### Results: density of states near the Fermi level and volume per atom for crystals that contain scandium

Below are the density of states near the Fermi level and volume per atom for 6 crystals that contain scandium. All values are my own calculations, done with HSEsol in the unnamed code.

```
crystal,DOS within 0.2 eV of the Fermi level (states/eV per atom),volume per atom (Å³)
MgScCu2 (Heusler),0.543,15.94
MgScAg2 (Heusler),0.523,18.59
MgScAu2 (Heusler),0.402,18.00
Sc2GaC (P6_3/mmc),0.350,16.89
Sc2AlSi2 (Immm),0.349,17.09
MgScZn2 (Heusler),0.299,17.31
```

I get the largest volume per atom for MgScAg2, at 18.59 Å³, and the smallest volume per atom for MgScCu2, at 15.94 Å³. In this set, knowing the density of states near the Fermi level of a crystal tells me little about its volume per atom. I find no consistent direction in volume per atom when one element moves down its group: MgScCu2 15.94 Å³, MgScAg2 18.59 Å³, MgScAu2 18.00 Å³.